## Calculated surface energy and band gap for films with (010) faces that contain sulfur

The table gives calculated surface energy and band gap for 7 films with (010) faces that contain sulfur. The calculations were done in GPAW at the PBEsol level.

```
crystal         crystal structure    film  surface energy (J/m²)  band gap (eV)
Sn2S3(010)                   Pnma   3.8 Å                   0.23          2.131
AgBi2S3Br(010)             P2_1/m   8.0 Å                   0.37          0.832
Mg2SeS(010)                  Pmmn   5.3 Å                   0.39          2.435
Ge4TeSeS2(010)                 Cm   5.9 Å                   0.41          0.592
Zn2SO(010)                     Cm  15.6 Å                   0.53          1.726
PdSeS(010)                 P2_1/c  11.5 Å                   0.64          0.000
HfTiS4(010)                  Cmmm   4.2 Å                   0.75          0.000
```

Most of the time, the crystals whose band gap is larger are the ones whose surface energy is lower. One case that goes against this is Mg2SeS(010) compared with Sn2S3(010). With a band gap of 2.435 eV against 2.131 eV, Mg2SeS(010) has the larger band gap, but its surface energy of 0.39 J/m² is higher than the 0.23 J/m² of Sn2S3(010).